# The net spin moment per atom and band gap on the k-point mesh of crystals that contain oxygen

The table below holds 14 crystals that contain oxygen. Its columns give the net spin moment per atom and band gap on the k-point mesh. The values come from calculations with r2SCAN in VASP. The crystal structures were relaxed beforehand with PBE+U. A gap below 0.1 eV counts as zero. Mean atomic mass needs no calculation of the crystal. The formula fixes it.

```
crystal     structure  net moment per atom (μB)  gap on the k-point mesh (eV)  mean atomic mass (u)
Cs2Rb6VO6      P6_3cm                      0.02                          0.00                 61.70
LaMnO3           Pnma                      0.80                          0.00                 48.37
Rb2KNi2O4        Cmcm                      0.00                          0.18                 43.49
Mn2WO6           Cmce                      0.89                          0.00                 43.30
V7HgO12          C2/m                      0.05                          0.00                 37.46
CrCdBO4          Ccc2                      0.43                          0.80                 34.17
SrMnSiO4   P2_12_12_1                      0.00                          2.97                 33.52
Cr7AgO12         Im-3                      0.95                          0.00                 33.19
Li2MnSbO4      Pmn2_1                      0.51                          0.00                 31.82
K3Mn2FeO6         P-1                      0.00                          1.67                 31.58
LiMnCuO2         Pnma                      0.99                          0.00                 31.48
NaCrFeO4       P4_322                      0.43                          0.00                 27.83
K2CaV4O12      P4/mmm                      0.00                          2.68                 27.05
KLiMnO3          Cmcm                      0.00                          1.11                 24.83
```

The 4 crystals that contain potassium have a mean net spin moment per atom of 0.00 μB. The others have a mean of 0.51 μB. Crystals with a larger net spin moment per atom mostly have a smaller band gap on the k-point mesh. This is a tendency, not a strict rule. CrCdBO4 and Cs2Rb6VO6 do not fit the tendency. CrCdBO4 has a larger net spin moment per atom (0.43 μB, against 0.02 μB for Cs2Rb6VO6). Its band gap on the k-point mesh is larger all the same (0.80 eV, against 0.00 eV).